Calculated maximum zone-centre phonon frequency without LO shift, density, elastic constant C13 and elastic constant C33 for a set of crystals of three elements

Gathered in the table are 9 crystals of three elements, together with their maximum zone-centre phonon frequency without LO shift, density, elastic constant C13 and elastic constant C33 as calculated with the unnamed plane-wave code using PBE.

\begin{tabular}{lrrrrr}
\hline
crystal & structure & max. phonon at Γ, no LO shift (cm⁻¹) & density (g/cm³) & C13 (GPa) & C33 (GPa) \\
\hline
Cs2RbCl3 & I4/mmm & 125.24 & 3.0 & 5.0 & 27.91 \\
LiYTe2 & R3m & 270.89 & 3.9 & 12.4 & 22.88 \\
SrClF & P4/nmm & 295.10 & 3.9 & 36.4 & 63.97 \\
La2NiS4 & I4/mmm & 273.63 & 4.8 & 38.3 & 106.82 \\
ScAlP2 & P3m1 & 379.88 & 2.4 & 55.0 & 104.07 \\
Al2AsP & R-3m & 316.07 & 3.8 & 63.1 & 145.27 \\
LuAl3O6 & R3 & 708.62 & 6.0 & 91.3 & 299.71 \\
Sc3Ga2N5 & I4/mmm & 673.77 & 5.3 & 141.4 & 353.83 \\
Fe2CoPd & P4/mmm & 252.14 & 9.0 & 150.0 & 240.51 \\
\hline
\end{tabular}

On the whole, the density and the elastic constant C13 rise together: where the density is higher, the elastic constant C13 is usually higher too. A counterexample is provided by LiYTe2, whose density is higher than that of ScAlP2 (3.9 g/cm³ against 2.4 g/cm³) while its elastic constant C13 is lower (12.4 GPa against 55.0 GPa). The density spans the range from 2.4 g/cm³ for ScAlP2 to 9.0 g/cm³ for Fe2CoPd.